Table of surface energy, density of states near the Fermi level and work function for films with (010) faces

The table below lists surface energy, density of states near the Fermi level and work function for 8 films with (010) faces. All values were calculated at the PBEsol level with the unnamed plane-wave code.

\begin{tabular}{lrrrrr}
\hline
crystal & crystal structure & film & surface energy (J/m²) & DOS within 0.2 eV of the Fermi level (states/eV per atom) & work function (eV) \\
\hline
PdPtGe2(010) & Pmn2\_1 & 11.4 Å & 1.54 & 0.32 & 4.701 \\
NiPdSi(010) & Amm2 & 11.2 Å & 1.78 & 0.35 & 4.987 \\
Al2CuRh(010) & C2/m & 7.1 Å & 1.84 & 0.55 & 4.254 \\
ScWO4(010) & Cmmm & 6.9 Å & 0.63 & 0.55 & 4.551 \\
TiTaSi4(010) & Amm2 & 5.3 Å & 2.16 & 0.63 & 4.687 \\
TiNbB2(010) & Amm2 & 9.8 Å & 3.81 & 0.63 & 3.922 \\
HfCoNiSi2(010) & C2/m & 5.5 Å & 2.65 & 0.92 & 4.689 \\
MnW(010) & Cmm2 & 4.2 Å & 3.18 & 1.30 & 4.824 \\
\hline
\end{tabular}

The density of states near the Fermi level ranges from 0.32 states/eV per atom for PdPtGe2(010) to 1.30 states/eV per atom for MnW(010). There is a tendency for the density of states near the Fermi level to be higher in crystals whose surface energy is higher, with some exceptions. The tendency does not hold for NiPdSi(010) compared with ScWO4(010). With a higher surface energy (1.78 J/m², against 0.63 J/m² for ScWO4(010)), NiPdSi(010) has a lower density of states near the Fermi level, 0.35 states/eV per atom against 0.55 states/eV per atom.